**Point defects in crystals that contain cobalt and their calculated maximum shift of a host atom, maximum atomic spin moment and density of states near the Fermi level**

Using the unnamed code with r2SCAN, the maximum shift of a host atom, maximum atomic spin moment and density of states near the Fermi level were calculated for 15 point defects in crystals that contain cobalt, and the results are collected below.

```
crystal	crystal structure	defect	max. shift of a host atom (Å)	max. spin moment of an atom (μB)	DOS within 0.4 eV of the Fermi level (states/eV per atom)
CoPdO2	R-3m	Co vacancy, cell of 27 atoms	0.12	0.18	0.364
Al6Co3NiRu2	Pmmm	C interstitial, cell of 25 atoms	0.39	0.84	0.310
Co7RuSi8	R3	Si vacancy (site 4 of 4), cell of 31 atoms	0.10	0.94	0.344
Co9Ge4B2	I-42m	H interstitial, cell of 31 atoms	0.15	0.99	0.477
NbAlCo2	Heusler	H interstitial, cell of 33 atoms	0.11	1.25	0.197
Nb2Co9W	R3m	Nb vacancy (site 2 of 2), cell of 35 atoms	0.14	1.48	0.687
Hf3NbCo8	R3m	Hf vacancy (next to 12 Co, 1 Hf and 3 Nb), cell of 35 atoms	0.43	1.51	0.907
Co3CuN	Pm-3m	N vacancy, cell of 34 atoms	0.11	1.73	0.557
TaCo4Ir	F-43m	Co vacancy, cell of 23 atoms	0.11	1.88	0.938
Co5Ni4	I4/mmm	Co vacancy (next to 6 Co and 6 Ni), cell of 26 atoms	0.03	2.06	0.968
CoNi9Pd2	P4/mmm	Pd-on-Ni antisite (site 2 of 4), cell of 48 atoms	0.07	2.11	1.100
FeCo8Ni3	P-31m	Co-on-Ni antisite (site 2 of 2), cell of 36 atoms	0.01	2.82	0.792
GaFe3Co4	P4/mmm	Ga-on-Fe antisite (site 3 of 3), cell of 32 atoms	0.03	3.05	0.303
Fe9CoPt2	P2/m	Pt-on-Fe antisite (site 3 of 6), cell of 24 atoms	0.08	3.12	0.641
Mn3Co2Ni7	P2/m	Ni vacancy (site 5 of 5), cell of 23 atoms	0.10	3.62	0.707
```

The largest maximum shift of a host atom in the table belongs to the Hf vacancy in Hf3NbCo8 (0.43 Å). The smallest belongs to the Co-on-Ni antisite in FeCo8Ni3 (0.01 Å). The table shows maximum atomic spin moment and maximum shift of a host atom moving in opposite directions: where the maximum atomic spin moment is larger, the maximum shift of a host atom is mostly smaller. The tendency does not hold for the Hf vacancy in Hf3NbCo8 and the Co vacancy in CoPdO2. Although the Hf vacancy in Hf3NbCo8 has a larger maximum atomic spin moment (1.51 μB, against 0.18 μB for the Co vacancy in CoPdO2), its maximum shift of a host atom of 0.43 Å is larger than the 0.12 Å of the Co vacancy in CoPdO2.